Calculated density of states near the Fermi level and work function for single layers

Below are the density of states near the Fermi level and work function of 6 single layers. Each value was computed with PBEsol in GPAW 26.7.0. Before these calculations, the structures had been relaxed with a different method, rev-vdW-DF2.

\begin{tabular}{lrr}
\hline
crystal & DOS within 0.2 eV of the Fermi level (states/eV per atom) & work function (eV) \\
\hline
FeI2 & 1.4 & 4.82 \\
FeCl2 & 0.9 & 5.14 \\
CoTe2 & 0.7 & 4.98 \\
HfNbTe2Se2 & 0.5 & 4.79 \\
NbCrTe4 & 0.5 & 4.69 \\
In2SnSe4 & 0.3 & 5.29 \\
\hline
\end{tabular}

The density of states near the Fermi level ranges from 0.3 states/eV per atom for In2SnSe4 to 1.4 states/eV per atom for FeI2. The table shows no clear relation between work function and density of states near the Fermi level.